For 20 point defects in crystals that contain tungsten, the distance to the site's neighbours and change in volume per atom were calculated with PBEsol in VASP and are given below.

```
crystal,crystal structure,defect,mean distance to neighbours (Å),change in volume (%)
WO3,P-42_1m,25% Bi,2.057,5.421
WMoO6,P4/n,"Ta-doped, cell of 32 atoms",1.926,4.362
Ta2W3Mo,Cmm2,8.33% Bi,2.830,1.830
WMoC2,Pmm2,25% Nb,2.226,1.291
NbW2CN2,Amm2,25% O,2.241,1.159
W3Mo2Si10,C2/m,10% Al,2.643,1.145
NiWO4,P2/c,"Fe-doped, cell of 24 atoms",2.027,1.019
Cu5W,P6_322,25% Nb,2.609,0.694
TiTaW2,Pmmm,"Hf-doped, cell of 32 atoms",2.788,0.491
NbW2Mo,P2/m,"25% Hf, +1% biaxial strain in the (001) plane",2.788,0.407
Ta3WC2,P3m1,"Nb-doped, cell of 24 atoms",2.172,0.069
TaWSi2Ge2,Amm2,"Ga-doped, cell of 36 atoms",2.697,0.057
WP,I4_1md,"S-doped, cell of 36 atoms",2.453,-0.031
WMo2Si6,C222,"V-doped, cell of 36 atoms",2.572,-0.560
HfWO5,Pm,10% N,2.064,-0.808
Hf3W3C5,Cm,16.7% Ta,2.190,-0.967
WMo2,CdI2 type,11.1% Cr,2.685,-1.073
WMo6C7,P-6m2,16.7% V,2.135,-1.447
TaW,Cmmm,12.5% Fe,2.744,-1.827
K2ZrWO6,P4/mmm,"Ge-doped, cell of 40 atoms",1.970,-3.005
```

No systematic dependence of the distance to the site's neighbours on the change in volume per atom is apparent.